For this report, the net spin moments per atom of 11 crystals that contain oxygen were calculated with SCAN using VASP, and the results are collected in the following table. The crystal structures used here had already been relaxed with LDA before these calculations were carried out. Unlike the other columns, the mean atomic mass was not calculated but taken from the formula of each crystal.

```
crystal,net moment per atom (μB),mean atomic mass (u)
InFeO3 (P6_3/mmc),0.960,43.73
Ba2LaFe3O9 (P-3m1),0.783,48.34
La3GdO6 (P3m1),0.700,67.00
V2MnCrO8 (C2/m),0.583,28.07
CaRu2PbO6 (I-42m),0.365,54.54
NbVO4 (I-4m2),0.328,34.64
HfNbV2O8 (P2/m),0.250,41.77
La2AlFeO6 (P4/mmm),0.100,45.66
HfTi2VO8 (Cmmm),0.083,37.76
Hf3VO8 (Pmm2),0.083,59.53
CrPdSeO (Cm),0.000,63.35
```

Of all the crystals in the table, InFeO3 has the largest net spin moment per atom at 0.960 μB, while CrPdSeO has the smallest net spin moment per atom at 0.000 μB. In this table, the mean atomic mass and the net spin moment per atom do not seem to be related in any clear way. The mean net spin moment per atom of the other crystals is 0.477 μB, while the 3 that contain hafnium reach a mean of 0.139 μB.